# Band gap and ionisation energy of single layers that contain sulfur

The table lists the band gap and ionisation energy of 12 single layers that contain sulfur, as calculated with HSE06@PBE in GPAW. The crystal structures were relaxed beforehand with LDA.

```
crystal     band gap (eV)  ionisation energy (eV)
Sn8Te3Se4S          0.783                     4.0
Sn2SeS              1.229                     4.3
Sb2Te2S             1.024                     5.0
Sb4Te3S3            1.095                     5.2
WS2                 2.559                     5.9
HfSeS               1.424                     6.1
ZrSeS               1.395                     6.1
PtSnSeS3            1.755                     6.2
PtSnS4              2.091                     6.6
HfS2                2.045                     6.8
PtS2                2.633                     7.0
SnS2                2.441                     7.3
```

Among the crystals listed, SnS2 has the highest ionisation energy, at 7.3 eV, and Sn8Te3Se4S the lowest, at 4.0 eV. Crystals with a higher ionisation energy tend to have a larger band gap as well. Against this trend, the band gap of PtSnSeS3 (1.755 eV) is smaller than that of WS2 (2.559 eV), even though the ionisation energy of PtSnSeS3 (6.2 eV) is higher than that of WS2 (5.9 eV).